## Band gaps for a set of crystals that contain hafnium

GLLB-SC calculations in GPAW gave the band gaps listed here for 12 crystals that contain hafnium. The geometries come from an earlier relaxation with PBEsol. Unlike the other columns, the mean atomic mass is fixed by the formula.

\begin{tabular}{lrrr}
\hline
crystal & structure & band gap (eV) & mean atomic mass (u) \\
\hline
ZrHfO4 & Pc & 7.12 & 56 \\
HfSnO3 & cubic perovskite & 3.49 & 69 \\
ZrHf2TiO8 & I-4 & 5.71 & 52 \\
HfSiC2 & R3m & 2.39 & 58 \\
Hf3Si3N8 & C2 & 3.58 & 52 \\
ZrHfO4 & I-4m2 & 7.26 & 56 \\
HfGeTe4 & Cmc2\_1 & 0.53 & 127 \\
Hf3TiS8 & I-42m & 1.49 & 70 \\
BaHf2PbO6 & P4/mmm & 6.24 & 80 \\
HfO2 & P3\_221 & 8.94 & 70 \\
HfTi3O8 & Cm & 5.13 & 38 \\
SrHfO3 & R3m & 6.90 & 63 \\
\hline
\end{tabular}

Sorting by mean atomic mass gives no clear order in band gap. For the 8 crystals that contain oxygen, the band gap averages 6.35 eV. For the others it averages 2.00 eV.